**A table of electron affinity, surface energy and mean nearest-neighbour distance for films with (110) faces**

The table lists the electron affinity, surface energy and mean nearest-neighbour distance of 12 films with (110) faces, which I calculated with PBEsol in GPAW.

```
crystal	crystal structure	film	electron affinity (eV)	surface energy (J/m²)	mean nearest-neighbour distance (Å)
CsI(110)	CsCl type	6.4 Å	1.496	0.1	3.8243
CsCl(110)	rock salt	4.9 Å	1.163	0.2	3.2470
SrSe(110)	rock salt	11.0 Å	2.392	0.8	3.0316
CsF(110)	rock salt	8.5 Å	0.761	0.3	2.8037
HgTe(110)	zinc blende	6.9 Å	4.111	0.2	2.7742
CuI(110)	zinc blende	6.3 Å	4.014	0.1	2.5410
InP(110)	zinc blende	6.2 Å	4.696	0.7	2.5260
ScCuSe2(110)	I-42d	4.0 Å	3.745	0.3	2.4203
CuCl(110)	zinc blende	5.6 Å	3.918	0.0	2.2538
GeS2(110)	I-42d	11.8 Å	4.613	0.6	2.1879
SnO2(110)	rutile	10.1 Å	6.516	1.2	2.0230
BP(110)	zinc blende	6.4 Å	5.234	2.2	1.9093
```

Of all entries, SnO2(110) shows the largest electron affinity, at 6.516 eV, while the smallest electron affinity belongs to CsF(110), at 0.761 eV. Most crystals with a larger electron affinity have a smaller mean nearest-neighbour distance. This does not hold for HgTe(110) and ScCuSe2(110). With 4.111 eV against 3.745 eV, HgTe(110) has the larger electron affinity, yet its mean nearest-neighbour distance is larger: 2.7742 Å against 2.4203 Å. Taking the 3 crystals that contain caesium separately, I get a mean electron affinity of 1.140 eV. The other crystals average 4.360 eV.